Table of calculated Poisson's ratio and Debye temperature for crystals that contain tantalum

The Poisson's ratio and Debye temperature reported here for 18 crystals that contain tantalum are calculated values. They were obtained with UPET, using PET-OMat-S+D3(BJ).

| crystal | structure | Poisson's ratio | elastic Debye temperature (K) |
|---|---|---|---|
| TaNbBi2 | C2 | 0.354 | 213 |
| TaNb2N3 | Cm | 0.230 | 692 |
| TaNbSb2 | Cc | 0.301 | 304 |
| TaCu3SeS3 | R3m | 0.254 | 265 |
| TaNb2Bi3 | Cm | 0.356 | 215 |
| Li2TaSbO6 | R3 | 0.202 | 613 |
| TaV3O10 | P1 | 0.256 | 530 |
| TaGaC2 | P6_3mc | 0.352 | 349 |
| BaTa2Nb2O11 | R-3m | 0.312 | 342 |
| TaNbSb2 | C2 | 0.300 | 305 |
| TaNbAs2O10 | Pm | 0.251 | 500 |
| TaNbSb2 | P1 | 0.301 | 304 |
| TaNb2Sb3 | Cm | 0.303 | 309 |
| Ti2TaVO8 | Cm | 0.346 | 500 |
| TaNb2P3 | Cm | 0.256 | 506 |
| TaVO4 | R-3m | 0.295 | 589 |
| TaNbN2 | C2 | 0.230 | 663 |
| LuTaO4 | R-3m | 0.290 | 498 |

The Poisson's ratios and Debye temperatures in the table are broadly anticorrelated: crystals with a higher Poisson's ratio mostly show a lower Debye temperature. One deviation from the trend is found when Ti2TaVO8 is compared with TaCu3SeS3: with a higher Poisson's ratio (0.346 against 0.254), Ti2TaVO8 nevertheless has a Debye temperature that is higher (500 K against 265 K).